### Computed work function, mean nearest-neighbour distance and surface energy for films with (10-10) faces that contain aluminium

We calculated the work function, mean nearest-neighbour distance and surface energy of 14 films with (10-10) faces that contain aluminium with PBEsol, using the unnamed plane-wave code, and collected the results in this table.

| crystal | crystal structure | film | work function (eV) | mean nearest-neighbour distance (Å) | surface energy (J/m²) |
|---|---|---|---|---|---|
| AlAgO2(10-10) | R-3m | 4.2 Å | 5.593 | 1.908 | 2.3 |
| V2AlC(10-10) | P6_3/mmc | 10.0 Å | 3.908 | 2.149 | 3.4 |
| Ta2AlC(10-10) | P6_3/mmc | 5.3 Å | 4.352 | 2.274 | 3.0 |
| Nb2AlC(10-10) | P6_3/mmc | 13.4 Å | 4.053 | 2.307 | 3.1 |
| Zr2AlC(10-10) | P6_3/mmc | 14.2 Å | 3.764 | 2.409 | 2.4 |
| Al3CoNi2(10-10) | P-3m1 | 14.0 Å | 4.476 | 2.412 | 2.2 |
| Al4NiIr2Ru(10-10) | R-3m | 3.6 Å | 4.663 | 2.433 | 2.6 |
| MnAl2Si(10-10) | P6_3/mmc | 10.3 Å | 4.515 | 2.444 | 2.3 |
| Al3Pt2(10-10) | P-3m1 | 10.9 Å | 4.792 | 2.479 | 2.1 |
| TiNbAl2Ru4(10-10) | R-3m | 5.0 Å | 4.272 | 2.479 | 3.0 |
| Al2Ru(10-10) | CdI2 type | 19.8 Å | 4.324 | 2.515 | 1.8 |
| Ti3Al2Mo(10-10) | P-3m1 | 15.4 Å | 3.990 | 2.658 | 2.4 |
| ThAlRh(10-10) | P-62m | 18.4 Å | 3.024 | 2.735 | 1.7 |
| Zn2Al7(10-10) | P-31m | 16.9 Å | 4.125 | 2.742 | 1.0 |

Knowing the mean nearest-neighbour distance of a crystal here doesn't tell you much about its work function. The work function ranges from 3.024 eV for ThAlRh(10-10) up to 5.593 eV for AlAgO2(10-10). With a mean nearest-neighbour distance of 2.735 Å for ThAlRh(10-10) and 2.742 Å for Zn2Al7(10-10), the two are almost level, yet their values of work function differ clearly, at 3.024 eV and 4.125 eV.